## Computed band gaps for crystals of space group Pm

For 9 crystals of space group Pm, the table gives the band gaps obtained from PBE+rVV10L calculations in VASP 6.6.1. Before these calculations, all structures were relaxed with PBE+D3(BJ). Mean atomic masses in the table follow directly from the formulas and are not results of the calculations.

<table>
<tr><th>crystal</th><th>band gap (eV)</th><th>mean atomic mass (u)</th></tr>
<tr><td>ZnSnF6</td><td>1.74</td><td>37</td></tr>
<tr><td>ZnSnO2</td><td>1.00</td><td>54</td></tr>
<tr><td>WMoSeS3</td><td>0.75</td><td>76</td></tr>
<tr><td>WMo3Se3S5</td><td>0.73</td><td>72</td></tr>
<tr><td>GaInSeS</td><td>0.67</td><td>74</td></tr>
<tr><td>SbAs3Te3Se3</td><td>0.00</td><td>97</td></tr>
<tr><td>ReWSe4</td><td>0.00</td><td>114</td></tr>
<tr><td>In3SbTe3Se3</td><td>0.00</td><td>109</td></tr>
<tr><td>NbInSe2S2</td><td>0.00</td><td>72</td></tr>
</table>

Taken over the whole table, a smaller band gap is mostly found together with a higher mean atomic mass. With a mean atomic mass of 76 u, WMoSeS3 exceeds NbInSe2S2 (72 u) in this respect, yet the band gap of WMoSeS3, 0.75 eV, is larger than that of NbInSe2S2, 0.00 eV.